Listed below are the density, elastic constant C13 and elastic constant C33 of 11 crystals that contain silicon, as calculated with PET-MAD-S 1.6 in UPET.

```json
[
  {"crystal": "HfMoSiC (R3m)", "density (g/cm³)": 9.268, "C13 (GPa)": 145.0, "C33 (GPa)": 333.1},
  {"crystal": "Si2Ge (P-3m1)", "density (g/cm³)": 3.399, "C13 (GPa)": 39.1, "C33 (GPa)": 164.3},
  {"crystal": "Cu2HgSiTe4 (I-4)", "density (g/cm³)": 6.377, "C13 (GPa)": 45.3, "C33 (GPa)": 69.6},
  {"crystal": "LiCu3Si2 (P-3m1)", "density (g/cm³)": 4.955, "C13 (GPa)": 58.4, "C33 (GPa)": 179.9},
  {"crystal": "TaNbSi2 (R-3m)", "density (g/cm³)": 8.191, "C13 (GPa)": 133.9, "C33 (GPa)": 194.9},
  {"crystal": "Si9Sn (I-4m2)", "density (g/cm³)": 2.876, "C13 (GPa)": 56.2, "C33 (GPa)": 130.7},
  {"crystal": "Si4GeC5 (I-4m2)", "density (g/cm³)": 3.818, "C13 (GPa)": 124.8, "C33 (GPa)": 350.6},
  {"crystal": "TaSiGe2 (R3m)", "density (g/cm³)": 6.434, "C13 (GPa)": 73.2, "C33 (GPa)": 152.0},
  {"crystal": "SiGeSn2 (R3m)", "density (g/cm³)": 4.981, "C13 (GPa)": 33.4, "C33 (GPa)": 105.8},
  {"crystal": "Be2SiSnSb4 (I-4)", "density (g/cm³)": 5.162, "C13 (GPa)": 39.1, "C33 (GPa)": 90.4},
  {"crystal": "Si3N4 (P31c)", "density (g/cm³)": 3.189, "C13 (GPa)": 122.3, "C33 (GPa)": 449.0}
]
```

Crystals with a higher elastic constant C13 mostly have a higher elastic constant C33 as well. This does not hold for HfMoSiC and Si3N4. The elastic constant C13 of HfMoSiC is higher (145.0 GPa against 122.3 GPa), but its elastic constant C33 of 333.1 GPa is lower than the 449.0 GPa of Si3N4.

The elastic constant C33 is highest for Si3N4 (449.0 GPa) and lowest for Cu2HgSiTe4 (69.6 GPa). Splitting the table helps here: the 3 crystals that contain tin have an average elastic constant C33 of 109.0 GPa, the other crystals one of 236.7 GPa.